Band gap and mean nearest-neighbour distance for a set of crystals that contain thallium

For 16 crystals that contain thallium, the band gap and mean nearest-neighbour distance below were calculated with r2SCAN+rVV10 in VASP. The mean atomic mass needs no calculation of the crystal. The formula gives it.

| crystal | structure | band gap (eV) | mean atomic mass (u) | mean nearest-neighbour distance (Å) |
|---|---|---|---|---|
| ErTl3 | Cu3Au type | 0.000 | 195.1 | 3.334 |
| LuTl3 | Cu3Au type | 0.000 | 197.0 | 3.298 |
| TlBiSe2 | R-3m | 0.345 | 142.8 | 3.031 |
| TlAgTe2 | I-4m2 | 0.000 | 141.9 | 2.975 |
| TlCl | Cmcm | 2.583 | 119.9 | 2.973 |
| Li2AlTl | Heusler | 0.000 | 61.3 | 2.840 |
| TlF | rock salt | 2.210 | 111.7 | 2.756 |
| TlAgSe2 | I-4m2 | 0.000 | 117.5 | 2.734 |
| TaTl3Se4 | I-43m | 2.432 | 138.7 | 2.710 |
| Tl3AsSeS2 | Cm | 1.118 | 118.7 | 2.603 |
| TaTl3S4 | I-43m | 2.809 | 115.3 | 2.597 |
| TlSb2P3 | P-6m2 | 0.000 | 90.1 | 2.553 |
| TlF | Pbcm | 3.099 | 111.7 | 2.434 |
| NaTl2RhF6 | Fm-3m | 2.361 | 64.9 | 2.208 |
| LiTlGeF6 | F-43m | 4.821 | 44.2 | 1.969 |
| TlAuH4 | Cmmm | 0.000 | 67.6 | 1.856 |

As a tendency, the mean atomic mass is higher where the mean nearest-neighbour distance is larger. Compare Li2AlTl and TaTl3S4: Li2AlTl has the larger mean nearest-neighbour distance (2.840 Å, 2.597 Å), but the lower mean atomic mass (61.3 u, 115.3 u). The tendency fails for TlF (rock salt) and Tl3AsSeS2 too. With 2.756 Å against 2.603 Å, the mean nearest-neighbour distance of TlF (rock salt) is larger, yet its mean atomic mass, 111.7 u, is lower than the 118.7 u found for Tl3AsSeS2. Of these, ErTl3 has the largest mean nearest-neighbour distance (3.334 Å) and TlAuH4 the smallest mean nearest-neighbour distance (1.856 Å).